Volume per atom and density of crystals that contain gallium

Here we have calculated the volume per atom and density for 16 crystals that contain gallium, using optB88-vdW as the method and CP2K 2026.2 as the program, and collected the results in a table. One column needs no calculation at all: the mean atomic mass comes straight from the formula of each crystal.

```
crystal      structure  mean atomic mass (u)  volume per atom (Å³)  density (g/cm³)
Sr2Ti2GaIr4       C2/m                 123.3                 21.45              9.5
AlGaIn2Sb4          Pm                 101.7                 33.51              5.0
TaGa3           I4/mmm                  97.5                 16.28              9.9
LaGa2             Imma                  92.8                 23.59              6.5
GaAlSb2          P-4m2                  85.1                 30.31              4.7
ZrGa3           I4/mmm                  75.1                 17.90              7.0
Al2GaInSe6          R3                  71.2                 23.07              5.1
Ga4TeSeS2         P3m1                  68.7                 25.66              4.4
GaInS3        P6_3/mmc                  56.1                 21.92              4.3
GaBSbN             R3m                  54.1                 14.89              6.0
Ga2PN              R3m                  46.1                 16.32              4.7
AlGa4P5            R3m                  46.1                 21.04              3.6
Zn2Ga2C3           R3m                  43.7                 12.83              5.7
GaN          rock salt                  41.9                  9.90              7.0
GaAlN2             R3m                  31.2                 11.25              4.6
AlGaO3             R3c                  28.9                  9.36              5.1
```

There is a clear trend between the volume per atom and the mean atomic mass. On the whole, the crystals with a larger volume per atom also show a higher mean atomic mass. Not every pair follows the trend, however. Ga4TeSeS2 has a larger volume per atom than TaGa3, with 25.66 Å³ compared with 16.28 Å³, but its mean atomic mass of 68.7 u is lower than the 97.5 u of TaGa3. Likewise, GaAlSb2 and Sr2Ti2GaIr4 do not follow the pattern. With 30.31 Å³, GaAlSb2 has the larger volume per atom, compared with 21.45 Å³ for Sr2Ti2GaIr4, and yet the mean atomic mass of GaAlSb2, which is 85.1 u, is lower than that of Sr2Ti2GaIr4, which is 123.3 u. Reading down the column, we find that the volume per atom is largest for AlGaIn2Sb4, at 33.51 Å³, and smallest for AlGaO3, at 9.36 Å³. If we separate the crystals that contain antimony from the others, we find a mean volume per atom of 26.24 Å³ for these 3 and 17.74 Å³ for the remaining ones. Looking only at the volume per atom, we could hardly tell TaGa3 (16.28 Å³) from Ga2PN (16.32 Å³). Their mean atomic mass, on the other hand, is clearly different, with 97.5 u and 46.1 u.